Below you will find 11 crystals that contain titanium, together with their product of resistivity and mean free path and volume per atom. These numbers were calculated using the unnamed code and PBEsol.

| crystal | resistivity × mean free path (×10⁻¹⁶ Ω m²) | volume per atom (Å³) |
|---|---|---|
| Ti2C (CdI2 type) | 14.317 | 12.9 |
| HfTiN2 (R-3m) | 7.133 | 10.4 |
| TiMoSi (P3m1) | 14.458 | 15.5 |
| Ti2AlAg (P3m1) | 23.025 | 16.4 |
| TiTa2Ru3 (P-3m1) | 7.495 | 15.1 |
| Ti3Al (Cu3Au type) | 12.558 | 16.1 |
| Ti2Ga (P6_3/mmc) | 10.069 | 15.6 |
| ZrTiC2 (P4/mmm) | 26.045 | 11.4 |
| ZrTi (P-6m2) | 17.329 | 19.6 |
| TiMo3 (Fm-3m) | 6.540 | 15.2 |
| TiTaSi4 (F222) | 19.654 | 14.1 |

The volume per atom ranges from 10.4 Å³ for HfTiN2 up to 19.6 Å³ for ZrTi. There is no clear link between the volume per atom and the product of resistivity and mean free path among these crystals.